### Table of maximum atomic spin moment, gap between filled and empty levels and change in volume per atom for phosphorus-doped crystals

For 6 phosphorus-doped crystals I ran PBE calculations in VASP to get the maximum atomic spin moment, gap between filled and empty levels and change in volume per atom. The values are in the table.

```
crystal,crystal structure,defect,max. spin moment of an atom (μB),gap between filled and empty levels (eV),change in volume (%)
ZrHfTi2O8,Pm,"P-doped, cell of 24 atoms",0.349,0.963,-5.338
Al2O3,R-3,"P-doped, cell of 40 atoms",0.327,0.858,4.439
MgZn3O4,Pmm2,"P-doped, cell of 32 atoms",0.285,0.069,3.923
Mg2SeS,P3m1,"P-doped, cell of 36 atoms",0.263,0.000,-0.210
NaS,P6_3/mmc,"P-doped, cell of 32 atoms",0.250,0.000,0.725
TiSiC2,P3m1,"P-doped, cell of 36 atoms",0.147,0.000,2.665
```

Of all rows, P-doped ZrHfTi2O8 shows the largest maximum atomic spin moment, at 0.349 μB. The smallest maximum atomic spin moment belongs to P-doped TiSiC2, at 0.147 μB. As a rough rule, a larger maximum atomic spin moment comes with a larger gap between filled and empty levels in these crystals.